# The lattice parameter a and shear modulus of crystals of space group P2_13

The table below holds 9 crystals of space group P2_13. Its columns give the lattice parameter a and shear modulus. The values come from calculations with MACE-MPA-0 in MACE 0.3.16.

```
crystal,a (Å),shear modulus (GPa)
PdSeS,6.109,22
PdSnSe,6.402,25
ZrTeO,5.981,34
AlRu,4.813,46
ZrSO,5.726,52
HfSO,5.682,60
RuSi,4.722,116
IrSi,4.726,117
CoSi,4.412,132
```

Of all crystals in the table, CoSi has the highest shear modulus, at 132 GPa. The lowest shear modulus belongs to PdSeS, at 22 GPa. Crystals with a higher shear modulus mostly have a smaller lattice parameter a. This is a tendency, not a strict rule.

One exception is PdSnSe against PdSeS. PdSnSe has the higher shear modulus (25 GPa against 22 GPa). Yet its lattice parameter a is larger: 6.402 Å against 6.109 Å. Among the crystals that contain silicon, 3 in all, the mean shear modulus is 122 GPa. Among the remaining ones it is 40 GPa.